# Table of minimum direct gap, ionisation energy and electron affinity for films with (100) faces

The table lists minimum direct gap, ionisation energy and electron affinity for 9 films with (100) faces. All values were calculated with r2SCAN in VASP. Before these calculations, all structures had been relaxed with PBE.

| crystal | crystal structure | film | minimum direct gap (eV) | ionisation energy (eV) | electron affinity (eV) |
|---|---|---|---|---|---|
| MgSiN2(100) | Pna2_1 | 13.3 Å | 2.72 | 5.0 | 2.34 |
| SiGe5(100) | Imm2 | 4.0 Å, H-capped | 2.32 | 5.2 | 2.97 |
| AlIn2As3(100) | I-4m2 | 8.5 Å | 1.33 | 5.3 | 3.93 |
| Si3GeC2(100) | Imm2 | 9.7 Å | 0.91 | 5.5 | 4.78 |
| BiSbSe3(100) | Pnma | 5.8 Å | 1.49 | 5.6 | 4.43 |
| Al4GaP5(100) | I-4m2 | 7.8 Å | 2.04 | 6.0 | 4.26 |
| In2SeS(100) | Pmn2_1 | 8.2 Å | 1.66 | 6.0 | 4.32 |
| CsClO3(100) | Pmn2_1 | 6.6 Å | 6.03 | 6.6 | 0.61 |
| NbGaO4(100) | Cmmm | 13.1 Å | 1.71 | 7.6 | 6.19 |

A larger minimum direct gap mostly goes with a smaller electron affinity in this table. NbGaO4(100) goes against this: its minimum direct gap is larger than that of AlIn2As3(100) (1.71 eV against 1.33 eV), yet its electron affinity is larger (6.19 eV against 3.93 eV). Minimum direct gap ranges from 0.91 eV for Si3GeC2(100) to 6.03 eV for CsClO3(100).